# Calculated elastic constant C12 and formation energy of crystals that contain aluminium

The table lists the elastic constant C12 and formation energy of 8 crystals that contain aluminium. All values were calculated with PET-MAD-S 1.6 in UPET 0.3.1.

| crystal | structure | C12 (GPa) | formation energy (eV/atom) |
|---|---|---|---|
| Al3GaSb4 | P-43m | 38.7 | -0.251 |
| LaAl8Cu4 | I4/mmm | 46.2 | -0.334 |
| Al3In2P4N | R3m | 112.9 | -0.470 |
| Al8Sb3As2P3 | P3m1 | 44.1 | -0.454 |
| ScAl2InN4 | R-3m | 133.6 | -1.188 |
| TiTaAlRh | P4mm | 95.3 | -0.453 |
| AlGa2Sb3 | P3m1 | 31.2 | -0.244 |
| Al4SbAs3 | P-43m | 45.0 | -0.495 |

The highest elastic constant C12 in the table belongs to ScAl2InN4, with 133.6 GPa. The lowest belongs to AlGa2Sb3, with 31.2 GPa. The elastic constant C12 and the formation energy tend to move in opposite directions. This holds for most entries. An exception appears with LaAl8Cu4 and Al8Sb3As2P3. With 46.2 GPa, LaAl8Cu4 has the higher elastic constant C12, while Al8Sb3As2P3 has 44.1 GPa. The formation energy of LaAl8Cu4, -0.334 eV/atom, is higher than the -0.454 eV/atom of Al8Sb3As2P3. The mean elastic constant C12 is 39.8 GPa for the 4 crystals that contain antimony. For the rest it is 97.0 GPa. Calculations of this kind leave open whether each crystal can be made. Some of the crystals exist only on paper.